Calculated formation energy, linear thermal expansion coefficient at 300 K and heat capacity at 300 K for crystals of space group I4/mmm that contain aluminium

Below are 8 crystals of space group I4/mmm that contain aluminium. We calculated their formation energy, linear thermal expansion coefficient at 300 K and heat capacity at 300 K with PBEsol, using Quantum ESPRESSO 7.5.

| crystal | formation energy (eV/atom) | linear thermal expansion at 300 K (×10⁻⁶/K) | isobaric heat capacity at 300 K (J/(K·mol of atoms)) |
|---|---|---|---|
| Al3Cu | -0.0390 | 20.4 | 24.2 |
| BaAl4 | -0.2550 | 14.3 | 23.5 |
| SrAl4 | -0.2307 | 15.0 | 23.4 |
| Ti4Al3Cu | -0.3412 | 9.8 | 23.3 |
| HfAl3 | -0.4142 | 10.1 | 23.0 |
| NbAl3 | -0.4330 | 8.8 | 22.1 |
| Al2Ru | -0.6584 | 8.4 | 21.9 |
| VAl3 | -0.2881 | 10.0 | 21.9 |

Of all crystals in the table, Al3Cu has the highest formation energy (-0.0390 eV/atom). Al2Ru has the lowest formation energy (-0.6584 eV/atom). Crystals with a higher formation energy tend to have a larger linear thermal expansion coefficient at 300 K as well. Not all crystals follow it. Ti4Al3Cu has a higher formation energy than HfAl3, -0.3412 eV/atom versus -0.4142 eV/atom. Its linear thermal expansion coefficient at 300 K, however, is smaller: 9.8 ×10⁻⁶/K versus 10.1 ×10⁻⁶/K.